# Outward shift of the neighbours and maximum shift of a host atom for antimony vacancies

Calculated values (PET-OMat-S, UPET) of the outward shift of the neighbours and maximum shift of a host atom are tabulated for 9 antimony vacancies.

| crystal | crystal structure | defect | mean outward shift of neighbours (Å) | max. shift of a host atom (Å) |
|---|---|---|---|---|
| NiSb2 | Pnnm | Sb vacancy, cell of 23 atoms | 0.126 | 0.21 |
| BaCd2Sb2 | P-3m1 | Sb vacancy, cell of 29 atoms | -0.207 | 0.73 |
| Sb4Te3S3 | – | Sb vacancy (next to 4 S and 2 Te), sheet, cell of 19 atoms | 0.002 | 0.60 |
| Nb3Sb | Pm-3n | Sb vacancy, cell of 31 atoms | -0.076 | 0.08 |
| Sb6Te8Se | Cm | Sb vacancy (site 1 of 6), cell of 29 atoms | 0.011 | 0.21 |
| SbTe2I | Pmma | Sb vacancy, cell of 31 atoms | -0.428 | 0.71 |
| CoSb3 | Im-3 | Sb vacancy, cell of 31 atoms | 0.123 | 0.31 |
| KSbS2 | C2/c | Sb vacancy, cell of 31 atoms | 1.136 | 1.37 |
| SbAsTe2S | – | Sb vacancy, sheet, cell of 34 atoms | 0.364 | 0.40 |

The maximum shift of a host atom does not follow the outward shift of the neighbours in any clear way here. The largest maximum shift of a host atom in the table is found for the Sb vacancy in KSbS2 (1.37 Å), the smallest for the Sb vacancy in Nb3Sb (0.08 Å).